Calculated formation energy, volume per atom and minimum optical phonon frequency of crystals of space group P-3m1

Below are 10 crystals of space group P-3m1. For each one, unnamed-code calculations at the r2SCAN level give the formation energy, volume per atom and minimum optical phonon frequency shown.

\begin{tabular}{lrrr}
\hline
crystal & formation energy (eV/atom) & volume per atom (Å³) & min. optical phonon at Γ (cm⁻¹) \\
\hline
Cu3Pt2 & 0.086 & 15.0 & 89 \\
Cs2PtC2 & -0.228 & 29.3 & 27 \\
ScAl2InO6 & -3.059 & 10.6 & 115 \\
LiAgB2C2 & -0.062 & 8.8 & -94 \\
Mg3As2 & -0.765 & 21.2 & 113 \\
Ca2CdO3 & -2.575 & 13.5 & 110 \\
K2PtC2 & -0.227 & 23.7 & 56 \\
ScGa2InO6 & -2.469 & 11.2 & 100 \\
Rb2PtC2 & -0.211 & 26.3 & 38 \\
Sr2MgS3 & -2.153 & 24.0 & 91 \\
\hline
\end{tabular}

The minimum optical phonon frequency is highest for ScAl2InO6, at 115 cm⁻¹, and lowest for LiAgB2C2, at −94 cm⁻¹. Sort the table by formation energy, and the minimum optical phonon frequency mostly decreases along it.

The tendency breaks for Cu3Pt2 and Cs2PtC2. With 0.086 eV/atom against −0.228 eV/atom, the formation energy of Cu3Pt2 is higher, yet its minimum optical phonon frequency (89 cm⁻¹) is higher than that of Cs2PtC2 (27 cm⁻¹). If you average the minimum optical phonon frequency over the 4 crystals that contain carbon, you get 7 cm⁻¹. For the remaining crystals you get 103 cm⁻¹.

A minus sign in front of a frequency marks it as imaginary. Imaginary frequencies show that this form of the structure is not stable. Not every crystal here is known to exist. Calculations of this kind do not show which ones can be made.